Here we summarize PBE+D3(BJ) calculations in GPAW 26.7.0 of the minimum direct gap, ionisation energy and electron affinity for 6 films that contain zinc. The crystal structures were relaxed beforehand with LDA.

| crystal | crystal structure | film | minimum direct gap (eV) | ionisation energy (eV) | electron affinity (eV) |
|---|---|---|---|---|---|
| MgZn2S3(010) | – | 12 Å, S at the surface | 2.74 | 5.99 | 3.254 |
| ZnCdHgS3(010) | Imm2 | 7.9 Å | 1.40 | 5.71 | 4.318 |
| ZnCdSe2(11-20) | R3m | 8.1 Å | 1.69 | 5.65 | 3.960 |
| MgZn2SeS2(010) | – | 12 Å, Se at the surface | 2.31 | 5.61 | 3.299 |
| ZnSnP2(110) | I-42d | 7.9 Å | 1.13 | 5.12 | 4.465 |
| MgZn2TeS2(010) | – | 12 Å, Te at the surface | 1.27 | 4.51 | 3.239 |

The ionisation energy spans from 4.51 eV for MgZn2TeS2(010) to 5.99 eV for MgZn2S3(010). If you sort the crystals by ionisation energy, the minimum direct gap mostly increases along with it, though a few crystals break the pattern. The trend does not hold for ZnCdHgS3(010) and MgZn2SeS2(010). With 5.71 eV against 5.61 eV, ZnCdHgS3(010) has the higher ionisation energy, and still its minimum direct gap, at 1.40 eV, is smaller than that of MgZn2SeS2(010), at 2.31 eV.